## Elastic constant C11 and transverse speed of sound: calculated values for crystals that contain barium

For 19 crystals that contain barium, the elastic constant C11 and transverse speed of sound were calculated with PET-MAD-S 1.6 in UPET. The results are listed in the table below.

| crystal | C11 (GPa) | transverse speed of sound (km/s) |
|---|---|---|
| BaMo3Te3 (P6_3/m) | 59.7 | 1.8 |
| Ba2CdSe2F2 (P-4m2) | 89.8 | 2.1 |
| BaSrCl4 (P4/mmm) | 52.9 | 2.0 |
| Ba3HfSn2O9 (P-3m1) | 293.7 | 3.7 |
| BaSrF4 (P4/nmm) | 104.6 | 2.6 |
| BaZnPdSb2 (P4/nmm) | 88.9 | 1.9 |
| BaCu2AsP (I4mm) | 130.0 | 2.2 |
| BaCaW2O8 (I-4) | 120.2 | 2.2 |
| BaBr2 (fluorite) | 45.1 | 1.5 |
| BaI2 (fluorite) | 38.7 | 1.2 |
| BaRh2AsP (I4mm) | 155.6 | 2.3 |
| Ba2CaMoO6 (Fm-3m) | 239.0 | 3.4 |
| BaCd2Sb2 (P-3m1) | 75.4 | 1.8 |
| BaTaO3 (cubic perovskite) | 368.9 | 3.3 |
| BaAlGa (P-6m2) | 83.1 | 2.4 |
| BaAlSi (P-6m2) | 124.5 | 3.3 |
| Ba2Ag2CS (P-6m2) | 80.4 | 1.4 |
| Ba2AuPtAs2 (P-6m2) | 114.9 | 1.9 |
| Ba3SeS2 (P-3m1) | 76.7 | 2.4 |

No crystal in the table exceeds the transverse speed of sound of Ba3HfSn2O9, which is 3.7 km/s, and none falls below that of BaI2, which is 1.2 km/s. Sorted by elastic constant C11, the crystals fall roughly into the same order by transverse speed of sound. A higher elastic constant C11 usually comes with a higher transverse speed of sound. Ba2AuPtAs2 and Ba3SeS2 run against this tendency. Although the elastic constant C11 of Ba2AuPtAs2 is higher, 114.9 GPa as against 76.7 GPa, its transverse speed of sound (1.9 km/s) is lower than that of Ba3SeS2 (2.4 km/s). Averaged over the 4 crystals that contain oxygen, the transverse speed of sound is 3.1 km/s, compared with 2.1 km/s for the rest.